This table contains 17 crystals that contain molybdenum. For each, the maximum zone-centre phonon frequency without LO shift, Debye temperature and elastic constant C44 were calculated with MACE-MPA-0 in MACE 0.3.16.

```
crystal	max. phonon at Γ, no LO shift (cm⁻¹)	elastic Debye temperature (K)	C44 (GPa)
MoSi2 (I4/mmm)	386.8	732.0	154
TiNbMo2N4 (P3m1)	584.7	728.2	145
TaCrMo2N4 (P3m1)	576.1	621.9	149
MoSiC2 (P6_3mc)	659.2	599.8	73
CoMoSi4 (P4/mmm)	428.0	592.1	70
FeMoB (P-62m)	503.5	572.0	182
MoSiC2 (P-4m2)	705.6	529.6	58
MnMoAsP (P3m1)	350.1	498.5	181
TiCo6Mo (P-6m2)	248.0	468.0	70
NbWMo2 (Heusler)	236.7	422.2	91
Cu2Mo (P6/mmm)	239.9	405.3	54
TaCo4Mo (P-6m2)	316.9	392.8	75
NbMo (R-3m)	238.8	365.6	9
NbAlMo (P3m1)	273.2	363.9	44
IrMoSi (half-Heusler)	269.5	361.3	88
HfMoGe (I4mm)	200.3	322.4	71
TaVMo (P3m1)	228.8	310.4	95
```

Ordering the crystals by Debye temperature shows that the maximum zone-centre phonon frequency without LO shift is generally higher where the Debye temperature is higher. Compared with MoSiC2 (P-4m2), MoSi2 has a higher Debye temperature (732.0 K against 529.6 K) but a maximum zone-centre phonon frequency without LO shift that is lower (386.8 cm⁻¹ against 705.6 cm⁻¹). This pair runs against the tendency.

The mean maximum zone-centre phonon frequency without LO shift is 489.8 cm⁻¹ among the 5 crystals that contain silicon and 333.1 cm⁻¹ among the others. A similar Debye temperature does not imply a similar maximum zone-centre phonon frequency without LO shift: MoSiC2 (P6_3mc) has 599.8 K and 659.2 cm⁻¹, CoMoSi4 has 592.1 K and 428.0 cm⁻¹. Of all entries, MoSiC2 (P-4m2) has the highest maximum zone-centre phonon frequency without LO shift (705.6 cm⁻¹) and HfMoGe the lowest maximum zone-centre phonon frequency without LO shift (200.3 cm⁻¹).